### Crystals that contain nickel: density of states near the Fermi level and Fermi velocity

We start from a table of 19 crystals that contain nickel. The columns give the density of states near the Fermi level and Fermi velocity, which were obtained from PBE calculations run in Elk. The atomic positions and cell shapes were taken from a relaxation with PBEsol. The mean atomic mass needs no calculation of the electronic structure. The formula is enough to give it.

```json
[
  {"crystal": "NiPd3 (Cu3Au type)", "mean atomic mass (u)": 94, "DOS within 0.2 eV of the Fermi level (states/eV per atom)": 1.726, "mean Fermi velocity (×10⁵ m/s)": 2.664},
  {"crystal": "FeNi (P4/mmm)", "mean atomic mass (u)": 57, "DOS within 0.2 eV of the Fermi level (states/eV per atom)": 0.620, "mean Fermi velocity (×10⁵ m/s)": 4.552},
  {"crystal": "NiO (rock salt)", "mean atomic mass (u)": 37, "DOS within 0.2 eV of the Fermi level (states/eV per atom)": 0.657, "mean Fermi velocity (×10⁵ m/s)": 3.456},
  {"crystal": "Ni2SeS (R-3m)", "mean atomic mass (u)": 57, "DOS within 0.2 eV of the Fermi level (states/eV per atom)": 0.633, "mean Fermi velocity (×10⁵ m/s)": 4.964},
  {"crystal": "CrNiP2 (P-3m1)", "mean atomic mass (u)": 43, "DOS within 0.2 eV of the Fermi level (states/eV per atom)": 0.516, "mean Fermi velocity (×10⁵ m/s)": 2.825},
  {"crystal": "CrNi2 (Immm)", "mean atomic mass (u)": 56, "DOS within 0.2 eV of the Fermi level (states/eV per atom)": 0.937, "mean Fermi velocity (×10⁵ m/s)": 2.831},
  {"crystal": "Ni3P (Cu3Au type)", "mean atomic mass (u)": 52, "DOS within 0.2 eV of the Fermi level (states/eV per atom)": 0.985, "mean Fermi velocity (×10⁵ m/s)": 2.229},
  {"crystal": "AlNi (R-3m)", "mean atomic mass (u)": 43, "DOS within 0.2 eV of the Fermi level (states/eV per atom)": 0.391, "mean Fermi velocity (×10⁵ m/s)": 6.422},
  {"crystal": "Ni3Pt (Cu3Au type)", "mean atomic mass (u)": 93, "DOS within 0.2 eV of the Fermi level (states/eV per atom)": 1.608, "mean Fermi velocity (×10⁵ m/s)": 2.389},
  {"crystal": "AlNiAg (I4mm)", "mean atomic mass (u)": 65, "DOS within 0.2 eV of the Fermi level (states/eV per atom)": 0.388, "mean Fermi velocity (×10⁵ m/s)": 7.269},
  {"crystal": "ZnNi2Ge (Heusler)", "mean atomic mass (u)": 64, "DOS within 0.2 eV of the Fermi level (states/eV per atom)": 0.471, "mean Fermi velocity (×10⁵ m/s)": 6.432},
  {"crystal": "Zn3Ni (Cu3Au type)", "mean atomic mass (u)": 64, "DOS within 0.2 eV of the Fermi level (states/eV per atom)": 0.352, "mean Fermi velocity (×10⁵ m/s)": 9.234},
  {"crystal": "MnNi2Sn (Heusler)", "mean atomic mass (u)": 73, "DOS within 0.2 eV of the Fermi level (states/eV per atom)": 0.658, "mean Fermi velocity (×10⁵ m/s)": 4.419},
  {"crystal": "MnNi2Si (Heusler)", "mean atomic mass (u)": 50, "DOS within 0.2 eV of the Fermi level (states/eV per atom)": 0.685, "mean Fermi velocity (×10⁵ m/s)": 3.913},
  {"crystal": "NiCu3 (Pmmm)", "mean atomic mass (u)": 62, "DOS within 0.2 eV of the Fermi level (states/eV per atom)": 0.508, "mean Fermi velocity (×10⁵ m/s)": 4.803},
  {"crystal": "Ni2GeP (P-6m2)", "mean atomic mass (u)": 55, "DOS within 0.2 eV of the Fermi level (states/eV per atom)": 0.526, "mean Fermi velocity (×10⁵ m/s)": 5.342},
  {"crystal": "NiMo (R-3m)", "mean atomic mass (u)": 77, "DOS within 0.2 eV of the Fermi level (states/eV per atom)": 1.215, "mean Fermi velocity (×10⁵ m/s)": 4.190},
  {"crystal": "NiIrRu2 (P3m1)", "mean atomic mass (u)": 113, "DOS within 0.2 eV of the Fermi level (states/eV per atom)": 0.988, "mean Fermi velocity (×10⁵ m/s)": 3.997},
  {"crystal": "Be3Ni (Cu3Au type)", "mean atomic mass (u)": 21, "DOS within 0.2 eV of the Fermi level (states/eV per atom)": 0.317, "mean Fermi velocity (×10⁵ m/s)": 8.252}
]
```

The highest Fermi velocity in the table belongs to Zn3Ni (9.234 ×10⁵ m/s). The lowest belongs to Ni3P (2.229 ×10⁵ m/s). In most rows, the Fermi velocity is lower when the density of states near the Fermi level is higher. This is a tendency rather than a strict rule. A departure from this is found for MnNi2Sn and CrNiP2. Although the density of states near the Fermi level of MnNi2Sn is higher (0.658 states/eV per atom versus 0.516 states/eV per atom), its Fermi velocity is higher (4.419 ×10⁵ m/s versus 2.825 ×10⁵ m/s).